Poisson's ratio, minimum optical phonon frequency and elastic constant C13 computed for crystals that contain mercury

Below you will find 8 crystals that contain mercury, each with its Poisson's ratio, minimum optical phonon frequency and elastic constant C13 as calculated in SevenNet 0.13.0 with SevenNet-0.

| crystal | structure | Poisson's ratio | min. optical phonon at Γ (cm⁻¹) | C13 (GPa) |
|---|---|---|---|---|
| CaHgC2O6 | R-3 | 0.4130 | 80 | 59 |
| Cu5HgSbO6 | P-31c | 0.4236 | 38 | 105 |
| NaAuHg | P-6m2 | 0.3149 | 36 | 17 |
| CuAgHgSnTe4 | I-4 | 0.3990 | 32 | 36 |
| Ag5Hg4 | I4/mmm | 0.4649 | 31 | 57 |
| Ag2HgGeSe4 | I-42m | 0.4079 | 17 | 41 |
| Au2HgSiTe4 | I-42m | 0.4407 | 15 | 41 |
| Hg2SnF6 | P-31m | 0.3032 | -73 | 16 |

- There is a tendency for a higher elastic constant C13 to go with a higher Poisson's ratio. It is a tendency, not a strict rule.
- The tendency does not hold for CaHgC2O6 and Au2HgSiTe4. Although CaHgC2O6 has a higher elastic constant C13 (59 GPa against 41 GPa), its Poisson's ratio (0.4130) is lower than that of Au2HgSiTe4 (0.4407).
- Ag5Hg4 has the highest Poisson's ratio in the table, at 0.4649. The lowest Poisson's ratio belongs to Hg2SnF6, at 0.3032.

Before you use these phonon frequencies, keep in mind that any negative value stands for an imaginary frequency. Such a frequency shows that the structure given here is not stable.